## Band gaps of crystals that contain indium

Here are the calculated band gaps of 21 crystals that contain indium. Method: HSEsol, run in the unnamed plane-wave code. The structures were relaxed beforehand with PBE. Unlike the other columns, the mean atomic mass follows directly from the formula.

```
crystal               mean atomic mass (u)  band gap (eV)
Sc2Al2GaInN6 (Cm)                       34          3.356
MgGaInO4 (R3m)                          39          3.371
Sc2InN3 (P-3m1)                         41          2.067
InAlN2 (R-3m)                           42          2.788
ScAl2In3N6 (P31m)                       44          2.236
ScAlIn2N4 (P2/c)                        45          2.801
ScAlIn2N4 (Cm)                          45          2.102
AlGa2In3N6 (Cm)                         50          1.577
Ga3In2N5 (R-3m)                         51          1.346
Al2In6PN7 (Cm)                          54          0.000
In2O3 (C2/m)                            56          2.164
GaIn2N3 (Cm)                            57          0.998
AlGa2In3P6 (Cm)                         58          1.541
Al3GaInAs5 (R3m)                        64          1.035
GaIn2P3 (Cm)                            65          1.358
In2Ni3S2 (R-3m)                         67          0.000
GaInAsP (I2_12_12_1)                    73          0.990
AlGa2In2As5 (R3m)                       77          0.489
In2AsP (R3m)                            84          0.458
GaInCdSe4 (I-4)                         88          1.844
Al2In2Sb3As (R3m)                       90          0.202
```

Of the crystals, 5 contain scandium. Their mean band gap is 2.512 eV, against 1.260 eV for the others. The mean atomic mass and the band gap mostly run against each other: a higher mean atomic mass usually means a smaller band gap. Compare GaInCdSe4 and Al2In6PN7. GaInCdSe4 has a higher mean atomic mass (88 u, against 54 u for Al2In6PN7), but a larger band gap (1.844 eV, against 0.000 eV). Some of these crystals exist only on paper. The calculations do not show whether they can all be made.